For 7 point defects in crystals that contain nitrogen, the maximum atomic spin moment, gap between filled and empty levels and defect formation energy given here were computed at the PBEsol level using the unnamed plane-wave code.

```
crystal    crystal structure                                                     defect  max. spin moment of an atom (μB)  gap between filled and empty levels (eV)  defect formation energy (eV)
NaScNCl                  R3m                        Sc-on-Na antisite, cell of 52 atoms                              0.30                                      0.27                           0.3
Mg3BN3                P4/mmm                           B interstitial, cell of 57 atoms                              0.06                                      0.11                           1.5
ScAl2GaN4                 Pm  N vacancy (next to 1 Al, 2 Ga and 1 Sc), cell of 31 atoms                              0.08                                      0.00                           3.5
Ga3AsN2               Cmc2_1                 Ga vacancy (3-fold site), cell of 35 atoms                              0.26                                      0.11                           4.7
ScAlN2                Pna2_1                  N vacancy (site 2 of 2), cell of 31 atoms                              0.08                                      0.20                           4.7
AlIn5N6                 P3m1                 In vacancy (site 1 of 5), cell of 35 atoms                              0.57                                      0.00                           6.6
AlN                 wurtzite                               Al vacancy, cell of 47 atoms                              0.43                                      0.64                           9.6
```

The maximum atomic spin moment and the gap between filled and empty levels appear to be unrelated for the crystals considered here.

All defects considered here are neutral. Their energies are given for atoms exchanged with the pure elements.